Calculations with PBE in VASP supplied the change in volume per atom and maximum gap near the Fermi level shown below for 12 point defects in crystals that contain zinc.

| crystal | crystal structure | defect | change in volume (%) | max. gap near the Fermi level (eV) |
|---|---|---|---|---|
| ZnS | P6_3mc | 5.56% Br | 3.21 | 1.7 |
| MgZnCdO3 | Cmc2_1 | 8.33% N | 0.16 | 0.4 |
| ZnO | wurtzite | 5.56% Ga | 0.59 | 0.6 |
| MgZn5O6 | R3 | Cu-doped, cell of 24 atoms | -0.18 | 0.5 |
| MgZnO2 | P3m1 | Cu-doped, cell of 36 atoms | -0.13 | 1.0 |
| ZnSnO3 | C2/m | 16.7% Ga | -1.21 | 1.6 |
| ZnBeSe2 | P3m1 | N-doped, cell of 36 atoms | -4.01 | 1.9 |
| InGaZnO4 | R3m | 3.57% F | 1.26 | 1.1 |
| Zn2SeS | P-4m2 | 25% Al, +0.5% biaxial strain in the (001) plane | 2.80 | 1.4 |
| Mg2ZnO3 | P-6m2 | Ga-doped, cell of 36 atoms | 0.87 | 1.7 |
| Mg5Zn2O7 | C2/m | 10% Cu | 0.35 | 1.4 |
| MgZnTe2 | P-4m2 | P-doped, cell of 32 atoms | -2.18 | 1.5 |

The maximum gap near the Fermi level is largest for N-doped ZnBeSe2 and smallest for MgZnCdO3 with 8.33% N, the two values being 1.9 eV and 0.4 eV. Across the table, the maximum gap near the Fermi level does not follow the change in volume per atom in any evident way. The 8 crystals that contain oxygen have a mean maximum gap near the Fermi level of 1.0 eV, against 1.6 eV for the others.